For 12 crystals of space group Pm-3m, the mean nearest-neighbour distance, Young's modulus and formation energy were calculated with PET-OMAD-S, using UPET. The results are collected in the table that follows. No calculation was needed for the mean atomic mass, which is fixed by the composition of each crystal.

```
crystal   mean atomic mass (u)  mean nearest-neighbour distance (Å)  Young's modulus (GPa)  formation energy (eV/atom)
CsK3I4                      95                                3.609                  13.04                      −1.584
Rb3LiI4                     96                                3.541                  14.87                      −1.448
Ba3PbTe4                   141                                3.418                  40.52                      −1.383
K3LiI4                      79                                3.408                  16.54                      −1.460
Sr3CaTe4                   102                                3.266                  53.61                      −1.709
Sr4Te3S                     96                                3.235                  59.71                      −1.792
LaPb3Te4                   159                                3.232                  38.77                      −0.626
Cs3KH4                      55                                3.064                  19.49                      −0.185
Na4Br3Cl                    46                                2.931                  32.23                      −1.697
Sc3GaC                      43                                2.399                 188.93                      −0.715
Ta3WC4                      97                                2.209                 390.04                      −0.456
Al4PN3                      23                                2.186                 331.35                      −0.578
```

A larger mean nearest-neighbour distance usually goes along with a lower Young's modulus, although the pattern is not strict. The tendency does not hold everywhere. For Ba3PbTe4, the mean nearest-neighbour distance is 3.418 Å, above the 3.064 Å of Cs3KH4, but the Young's modulus of Ba3PbTe4, 40.52 GPa, is higher than that of Cs3KH4, 19.49 GPa. One more counterexample is found in Sr3CaTe4 and Na4Br3Cl. Even though Sr3CaTe4 has the larger mean nearest-neighbour distance of the two (3.266 Å versus 2.931 Å), the Young's modulus of Sr3CaTe4 is higher, at 53.61 GPa compared with 32.23 GPa. The Young's modulus ranges from 13.04 GPa for CsK3I4 to 390.04 GPa for Ta3WC4. Those 3 crystals that contain iodine average 14.82 GPa in Young's modulus, while the remaining ones average 128.29 GPa.